# Calculated distance to the site's neighbours and change in volume per atom of point defects in crystals that contain germanium

The table below lists the distance to the site's neighbours and change in volume per atom of 16 point defects in crystals that contain germanium, all calculated with MACE-MPA-0 in MACE 0.3.16.

```
crystal     crystal structure                                                                defect  mean distance to neighbours (Å)  change in volume (%)
Ge5Sn2Pb3                 R3m                                                              12.5% Bi                             2.77                  0.88
Zn2GeSnO6                  R3                                            In-doped, cell of 40 atoms                             2.10                  1.95
Si2GeSn                 P-4m2  Bi-doped, +0.75% biaxial strain in the (001) plane, cell of 32 atoms                             2.69                  0.33
Si3Ge4C                  P3m1                                            Sn-doped, cell of 32 atoms                             2.54                  1.83
Si8Ge7C                  Amm2                                                              14.3% As                             2.44                 −0.61
Si4Ge                     R3m                                            Mg-doped, cell of 30 atoms                             2.58                  2.18
GeC               zinc blende                                                               6.25% P                             2.26                  3.24
Hf4Co7Ge6               Im-3m                                                              12.5% Nb                             2.77                 −0.66
Si2GeN4                    Pm                                                               6.25% S                             2.11                  3.75
TiNbGe4                  F222                                                              16.7% Ta                             2.81                 −0.04
Si6GeSn2C7               P3m1                                                               16.7% V                             1.99                 −2.13
Hf5Ge3               P6_3/mcm                                                                 5% Ti                             2.76                 −0.88
Pd2SiGe                Pmc2_1                                                              12.5% Bi                             2.79                  2.77
Si4Ge3Sn                 Pmm2                      6.25% P, +4.5% biaxial strain in the (010) plane                             2.50                 −0.37
Ge2SiN4                spinel                                            Ga-doped, cell of 28 atoms                             2.04                 −0.33
SiGeO4                 I4_1md                                            Al-doped, cell of 36 atoms                             1.89                 −0.88
```

TiNbGe4 with 16.7% Ta has the largest distance to the site's neighbours in the table, 2.81 Å, and Al-doped SiGeO4 the smallest distance to the site's neighbours, 1.89 Å. There is no obvious pattern linking the change in volume per atom to the distance to the site's neighbours in this set.